# Calculated electron affinity and minimum direct gap for films that contain fluorine

For 16 films that contain fluorine I calculated the electron affinity and minimum direct gap with HSE06@PBE, using GPAW 26.7.0, and collected the results in the table below. Before these calculations, the structures had been relaxed with a different method, LDA.

| crystal | crystal structure | film | electron affinity (eV) | minimum direct gap (eV) |
|---|---|---|---|---|
| Cs2ZrF6(10-10) | P-3m1 | 10.7 Å | 0.5 | 8.49 |
| RbF(001) | rock salt | 13.7 Å | 0.6 | 6.95 |
| CaF2(110) | fluorite | 9.4 Å | 0.8 | 7.63 |
| SrF2(110) | fluorite | 8.0 Å | 0.8 | 7.56 |
| Sr2CaF6(11-20) | P-3m1 | 5.9 Å | 0.8 | 7.28 |
| RbGaHF3(100) | – | 7 Å, H at the surface | 0.8 | 8.04 |
| NaF(001) | rock salt | 4.5 Å | 0.9 | 7.69 |
| CaHfO2F2(11-20) | R3m | 5.5 Å | 2.1 | 6.19 |
| RbGaBrF3(100) | – | 7 Å, Br at the surface | 2.3 | 5.49 |
| RbGaClF3(100) | – | 7 Å, Cl at the surface | 2.4 | 6.88 |
| PbClF(100) | P4/nmm | 6.0 Å | 2.6 | 4.44 |
| RbGaF4(100) | I-4m2 | 3.7 Å | 2.7 | 6.94 |
| CdF2(110) | fluorite | 7.5 Å | 3.8 | 5.37 |
| MgZnF4(100) | Cmmm | 6.5 Å | 4.0 | 7.22 |
| ZnHgF4(100) | – | 10 Å, F at the surface | 5.8 | 3.75 |
| Zn3Hg3Cl2F10(100) | – | 10 Å, Cl at the surface | 5.9 | 2.01 |

In this set, Zn3Hg3Cl2F10(100) has the largest electron affinity, 5.9 eV, and Cs2ZrF6(10-10) the smallest, 0.5 eV. As a rough rule, crystals with a larger electron affinity here tend to have a smaller minimum direct gap, though not in every case. For NaF(001) and RbF(001), the electron affinity is 0.9 eV and 0.6 eV, and the minimum direct gap is 7.69 eV and 6.95 eV. Here the crystal with the larger electron affinity has the larger minimum direct gap, against the tendency.